### Point defects in crystals that contain copper: change in volume per atom and density of states near the Fermi level

For 16 point defects in crystals that contain copper, the change in volume per atom and density of states near the Fermi level were calculated with PBEsol using VASP 6.6.1, and the results are collected below.

```
crystal,crystal structure,defect,change in volume (%),DOS within 0.4 eV of the Fermi level (states/eV per atom)
Hf2ZnCuSi4,P-4m2,"Cd-doped, cell of 32 atoms",1.42,0.18
MgCuBi,half-Heusler,"Te-doped, cell of 24 atoms",0.17,0.22
AlCu,WC type,"Co-doped, cell of 36 atoms",-0.77,0.22
Al4CuPt3,R3,"Si-doped, cell of 32 atoms",-0.25,0.25
AlCu2Ag2,R3m,25% Si,-0.53,0.29
Al4Ni3Cu,P4/mmm,"Li-doped, cell of 32 atoms",0.93,0.31
CaCuSb,P6_3/mmc,"Se-doped, cell of 24 atoms",-1.57,0.35
Cu7Ag2Au3,P-4m2,14.3% Mn,1.83,0.36
SrCu2O3,Cmmm,5.56% N,0.12,0.36
CuS,P4_2/mmc,"Li-doped, cell of 32 atoms",0.93,0.36
In4CuAg,I422,"Ni-doped, cell of 24 atoms",-0.88,0.38
CuSe2,Pnnm,"Cd-doped, cell of 24 atoms",3.48,0.43
Cu5W,P6_322,25% Nb,0.69,0.64
Al2Fe3Cu3,R-3m,16.7% Co,-0.64,0.80
AlCoCu,half-Heusler,"Mn-doped, cell of 24 atoms",0.11,1.00
Co3Cu3Pt2,P-4m2,12.5% Ag,0.23,1.00
```

The density of states near the Fermi level and the change in volume per atom vary largely independently of each other across the table.